## Outward shift of the neighbours and maximum shift of a host atom for a set of point defects in crystals that contain oxygen

The outward shift of the neighbours and maximum shift of a host atom given below were computed for 16 point defects in crystals that contain oxygen at the SevenNet-l3i5+D3(BJ) level, with SevenNet used for all runs.

<table>
<tr><th>crystal</th><th>crystal structure</th><th>defect</th><th>mean outward shift of neighbours (Å)</th><th>max. shift of a host atom (Å)</th></tr>
<tr><td>LaTaO4</td><td>P2_1/c</td><td>Ta vacancy, cell of 23 atoms</td><td>-0.184</td><td>1.367</td></tr>
<tr><td>Bi2SeO5</td><td>Aem2</td><td>O vacancy (site 1 of 6), cell of 31 atoms</td><td>-0.235</td><td>0.980</td></tr>
<tr><td>Sr2ScVO6</td><td>I4/m</td><td>Sc-on-Sr antisite, cell of 30 atoms</td><td>-0.060</td><td>0.691</td></tr>
<tr><td>LaSc2BiO6</td><td>R3</td><td>Sc vacancy (site 2 of 2), cell of 29 atoms</td><td>0.247</td><td>0.438</td></tr>
<tr><td>NaNO2</td><td>Imm2</td><td>Na vacancy, cell of 31 atoms</td><td>0.179</td><td>0.364</td></tr>
<tr><td>ZnO</td><td>wurtzite</td><td>Zn vacancy, cell of 35 atoms</td><td>0.175</td><td>0.274</td></tr>
<tr><td>Lu2NbVO8</td><td>I-4</td><td>Lu vacancy (site 1 of 2), cell of 23 atoms</td><td>0.127</td><td>0.269</td></tr>
<tr><td>LiMnO2</td><td>Pmmn</td><td>Li-on-Mn antisite, cell of 32 atoms</td><td>0.055</td><td>0.240</td></tr>
<tr><td>BaSrTi2O6</td><td>Imm2</td><td>Ti vacancy, cell of 29 atoms</td><td>0.144</td><td>0.221</td></tr>
<tr><td>Mg3Zn2CdO6</td><td>P3m1</td><td>Cd-on-Mg antisite (site 1 of 3), cell of 36 atoms</td><td>0.198</td><td>0.208</td></tr>
<tr><td>Na5AgTeO2</td><td>P4/mmm</td><td>Te vacancy, cell of 35 atoms</td><td>0.151</td><td>0.181</td></tr>
<tr><td>ZrTiN2O</td><td>Cc</td><td>Ti-on-Zr antisite, cell of 30 atoms</td><td>-0.090</td><td>0.156</td></tr>
<tr><td>SnPbO2</td><td>P4/nmm</td><td>Pb-on-Sn antisite, cell of 32 atoms</td><td>0.114</td><td>0.119</td></tr>
<tr><td>CdSnO3</td><td>C2/m</td><td>Sn-on-Cd antisite, cell of 30 atoms</td><td>-0.050</td><td>0.099</td></tr>
<tr><td>ZrHf3O8</td><td>I-42m</td><td>Zr-on-Hf antisite (site 1 of 2), cell of 24 atoms</td><td>0.033</td><td>0.035</td></tr>
<tr><td>HfSnO4</td><td>Cmmm</td><td>Hf-on-Sn antisite, cell of 24 atoms</td><td>0.000</td><td>0.007</td></tr>
</table>

In this set of crystals, outward shift of the neighbours and maximum shift of a host atom do not appear to be related in any clear way. The largest maximum shift of a host atom in the table is found for the Ta vacancy in LaTaO4 (1.367 Å), and the smallest maximum shift of a host atom for the Hf-on-Sn antisite in HfSnO4 (0.007 Å).